The following table summarises the maximum atomic spin moment and density of states near the Fermi level of 10 films that contain boron, each calculated with r2SCAN as implemented in the unnamed code. We did not relax the structures again. They had already been relaxed with PBEsol.

| crystal | crystal structure | film | max. spin moment of an atom (μB) | DOS within 0.2 eV of the Fermi level (states/eV per atom) |
|---|---|---|---|---|
| Fe2MoB4(001) | Immm | 6.2 Å | 1.98 | 0.314 |
| FeNiB2(010) | – | 7 Å, Fe at the surface | 2.28 | 0.385 |
| V2Mn5Fe3B10(100) | – | 7 Å, V at the surface | 2.91 | 0.389 |
| Mn5Fe3Ru2B10(100) | – | 7 Å, Ru at the surface | 2.87 | 0.395 |
| FeNi3B4(010) | Amm2 | 5.7 Å | 1.99 | 0.412 |
| Mn2Fe3Ni5B10(010) | – | 7 Å, Mn at the surface | 3.09 | 0.430 |
| MnFeB2(100) | – | 7 Å, Fe at the surface | 2.90 | 0.511 |
| CrB(001) | Cmcm | 5.8 Å | 1.81 | 0.540 |
| Fe2CoNiB2(110) | Fmm2 | 3.6 Å | 2.75 | 0.548 |
| FeCoB2(100) | I-4m2 | 4.4 Å | 2.35 | 0.590 |

The highest density of states near the Fermi level in the table belongs to FeCoB2(100), with 0.590 states/eV per atom, and the lowest density of states near the Fermi level to Fe2MoB4(001), with 0.314 states/eV per atom. The maximum atomic spin moment does not follow the density of states near the Fermi level in any obvious way here. Although the density of states near the Fermi level of CrB(001) (0.540 states/eV per atom) is close to that of Fe2CoNiB2(110) (0.548 states/eV per atom), the two differ clearly in maximum atomic spin moment, with 1.81 μB and 2.75 μB.